### Computed Young's modulus, formation energy, elastic constant C44 and longitudinal speed of sound for crystals that contain niobium

Using UPET, I obtained the Young's modulus, formation energy, elastic constant C44 and longitudinal speed of sound of 13 crystals that contain niobium at the PET-MAD-S 1.6 level. These calculated values are listed in the table.

| crystal | Young's modulus (GPa) | formation energy (eV/atom) | C44 (GPa) | longitudinal speed of sound (km/s) |
|---|---|---|---|---|
| NbRe3Te4S4 (R3m) | 68 | −0.589 | 20.42 | 3.48 |
| HfNbSi (P3m1) | 123 | −0.189 | 75.78 | 4.66 |
| Ta7Nb (Im-3m) | 88 | 0.000 | 43.81 | 3.34 |
| ZrNb2CN2 (I4/mmm) | 327 | −1.178 | 99.89 | 7.33 |
| Nb3Mo3C2N4 (P-3m1) | 402 | −0.502 | 217.76 | 7.67 |
| Zr3HfNb4N8 (P-6m2) | 426 | −1.658 | 160.64 | 7.44 |
| TiTa2Nb2Ru5 (P4/mmm) | 140 | −0.421 | 66.16 | 4.60 |
| Nb5MoAs3C3 (P3m1) | 245 | −0.498 | 104.58 | 6.36 |
| TiTaNb2 (Heusler) | 56 | 0.023 | 23.03 | 3.96 |
| NbPtRh2 (P4/mmm) | 331 | −0.668 | 160.94 | 5.48 |
| Ta4NbP5 (P-6m2) | 273 | −1.034 | 163.41 | 5.54 |
| TaNbSi2 (P4/mmm) | 152 | −0.164 | 20.56 | 5.28 |
| NbCu5 (P6_322) | 138 | 0.148 | 34.59 | 5.00 |

Of the crystals in the table, NbCu5 has the highest formation energy, 0.148 eV/atom, and Zr3HfNb4N8 has the lowest, −1.658 eV/atom. On the whole, the Young's modulus falls as the formation energy rises: where the formation energy is higher, the Young's modulus is mostly lower. I find a departure from this tendency in TaNbSi2 and NbRe3Te4S4. The formation energy is −0.164 eV/atom for TaNbSi2 and −0.589 eV/atom for NbRe3Te4S4, so it is higher for TaNbSi2, yet the Young's modulus of TaNbSi2, 152 GPa, is higher than the 68 GPa of NbRe3Te4S4.